## On the volume per atom and density of crystals that contain zinc

Calculations with PBE in VASP yield the volume per atom and density of 10 crystals that contain zinc, which the table collects. Mean atomic masses are given by the formula of each crystal and are not calculated results.

| crystal | structure | volume per atom (Å³) | density (g/cm³) | mean atomic mass (u) |
|---|---|---|---|---|
| Zn2Pb3 | P4/mmm | 42.75 | 5.8 | 150 |
| MgZn2Te3 | P6_3mc | 31.18 | 4.8 | 90 |
| Mg3ZnTe4 | P-43m | 33.24 | 4.1 | 81 |
| ZnGe2 | rutile | 22.10 | 5.3 | 70 |
| Zn2SnN | P-6m2 | 15.82 | 6.9 | 66 |
| Zn3Se2S | P2_1 | 22.40 | 4.8 | 64 |
| Zn6O | P-31c | 14.42 | 6.7 | 58 |
| Zn3SeS2 | P3m1 | 21.34 | 4.4 | 57 |
| Zn2SnN2 | Immm | 14.59 | 6.3 | 55 |
| ZnC4 | I4/m | 9.90 | 3.8 | 23 |

Of the crystals in the table, Zn2SnN has the highest density, 6.9 g/cm³, and ZnC4 the lowest density, 3.8 g/cm³. Between density and volume per atom, the values in the table reveal no clear connection. Mean atomic mass in u, divided by volume per atom in Å³ and multiplied by 1.6605, gives the density in g/cm³.